Results for crystals that contain hafnium: Fermi velocity and volume per atom

The table gives Fermi velocity and volume per atom for 15 crystals that contain hafnium, calculated with AM05 in VASP. Mean atomic mass is taken from the formula rather than calculated.

```
crystal   structure  mean atomic mass (u)  mean Fermi velocity (×10⁵ m/s)  volume per atom (Å³)
HfTiCN       P4/mmm                    63                             6.9                10.706
HfTaCN       P4/mmm                    96                             9.1                11.109
HfNbCN       P4/mmm                    74                             8.1                11.149
HfN       rock salt                    96                            11.1                11.275
HfTaC2       P4/mmm                    96                             8.0                11.453
HfNbC2       P4/mmm                    74                             7.1                11.497
HfN       NiAs type                    96                             5.0                11.728
ZrHfCN       P4/mmm                    74                             8.6                11.977
HfMoC2        P-4m2                    75                             4.0                13.814
HfRh3    Cu3Au type                   122                             4.3                14.611
Hf2AlC         R-3m                    99                             5.5                16.201
HfRu      CsCl type                   140                             7.3                16.364
HfTi3        P4/mmm                    81                             2.9                17.866
HfNb3        P4/mmm                   114                             4.3                18.558
HfTa         P4/mmm                   180                             4.5                19.457
```

The Fermi velocity ranges from 2.9 ×10⁵ m/s for HfTi3 to 11.1 ×10⁵ m/s for HfN (rock salt). Crystals with a higher Fermi velocity mostly have a smaller volume per atom. Not every pair follows the tendency. ZrHfCN has a higher Fermi velocity than HfTiCN (8.6 ×10⁵ m/s and 6.9 ×10⁵ m/s), but its volume per atom is larger (11.977 Å³ and 10.706 Å³). The 6 crystals that contain nitrogen have a mean Fermi velocity of 8.1 ×10⁵ m/s. The others average 5.3 ×10⁵ m/s.